### Net spin moments per atom for a set of crystals of space group Im-3m

For 14 crystals of space group Im-3m, I calculated the net spin moments per atom with r2SCAN in VASP. The results are in the table below. The structures were not relaxed in these calculations but had been relaxed with PBE+U before. The mean atomic mass in the table is not a result of the calculations. It follows directly from the formula.

| crystal | mean atomic mass (u) | net moment per atom (μB) |
|---|---|---|
| NaSr4V3O12 | 35.9 | 0.000 |
| KBa4V3O12 | 46.7 | 0.000 |
| Ba4V3AgO12 | 50.1 | 0.000 |
| K4CoNi3F12 | 31.0 | 0.050 |
| Na4ZnNi3F12 | 28.1 | 0.101 |
| Rb4MgMn3F12 | 37.9 | 0.250 |
| Rb4Mn3ZnF12 | 40.0 | 0.250 |
| Ni3NF12 | 26.1 | 0.291 |
| Fe3BiF12 | 37.8 | 0.312 |
| Ni3PF12 | 27.2 | 0.313 |
| Ni3SbF12 | 32.9 | 0.313 |
| Cs4MgCo3F12 | 48.0 | 0.450 |
| Cs4Fe3NiF12 | 49.3 | 0.500 |
| Mn3NF12 | 25.4 | 0.750 |

The mean atomic mass does not follow the net spin moment per atom in any clear way here. For Fe3BiF12 and Ni3PF12, the net spin moment per atom hardly differs (0.312 μB against 0.313 μB), while the mean atomic mass differs clearly (37.8 u against 27.2 u).